**Results for crystals that contain fluorine: formation energy, effective electron mass and band gap**

This table collects 7 crystals that contain fluorine. Their formation energy, effective electron mass and band gap were calculated with CP2K 2026.2 at the PBE+D3(BJ) level. Keep in mind that the mean atomic mass comes from the chemical formula, not from the calculations. With PBE+D3(BJ), calculated band gaps usually come out smaller than those from measurements. Keep in mind that these results say nothing about whether each crystal can be made. Some are known only from calculations.

```
crystal     structure  formation energy (eV/atom)  electron mass (mₑ)  band gap (eV)  mean atomic mass (u)
Rb4SrSe2F2     P4/mmm                       −1.58                 0.4          1.020                    69
K4SrSe2F2      P4/mmm                       −1.69                 0.4          1.131                    49
Na4SrSe2F2     P4/mmm                       −1.75                 0.4          1.307                    42
SrLi4Se2F2     P4/mmm                       −1.89                 0.5          1.532                    35
CsIF2            R-3m                       −1.98                 1.1          2.404                    74
Na2LiF3          Immm                       −2.83                 0.6          6.682                    18
Li2ClF         P4/mmm                       −2.35                 0.6          6.785                    17
```

The largest band gap in this set belongs to Li2ClF (6.785 eV). The smallest belongs to Rb4SrSe2F2 (1.020 eV). On the whole, band gap and formation energy move in opposite directions here: a larger band gap usually comes with a lower formation energy. One exception is Li2ClF. Its band gap is larger than that of Na2LiF3 (6.785 eV against 6.682 eV), yet its formation energy is higher (−2.35 eV/atom against −2.83 eV/atom). The 4 crystals that contain selenium have a mean band gap of 1.248 eV. The others average 5.290 eV.